Calculated densities of states near the Fermi level for crystals that contain selenium

For 6 crystals that contain selenium, the densities of states near the Fermi level were calculated with optB88-vdW using SIESTA 5.4.2. The values are given below. Geometries were taken from a previous relaxation with PBE. No calculation is needed for the mean atomic mass, which is fixed by the formula of each crystal.

| crystal | structure | DOS within 0.2 eV of the Fermi level (states/eV per atom) | mean atomic mass (u) |
|---|---|---|---|
| La2MoSbSe2 | P-4m2 | 0.806 | 109 |
| VBiSe2O2 | Cmmm | 0.554 | 75 |
| BiSbSe2O2 | Cmmm | 0.486 | 87 |
| TaBiSe2O2 | Cmmm | 0.390 | 97 |
| BiPSe2O2 | Cmmm | 0.326 | 72 |
| AlGeAsSe | P4/mmm | 0.228 | 63 |

In terms of density of states near the Fermi level, La2MoSbSe2 comes out on top with 0.806 states/eV per atom, and AlGeAsSe at the bottom with 0.228 states/eV per atom. A higher density of states near the Fermi level mostly goes together with a higher mean atomic mass in this table. A counterexample is given by VBiSe2O2 and TaBiSe2O2. Although VBiSe2O2 has the higher density of states near the Fermi level (0.554 states/eV per atom against 0.390 states/eV per atom), a lower mean atomic mass is obtained for it (75 u against 97 u).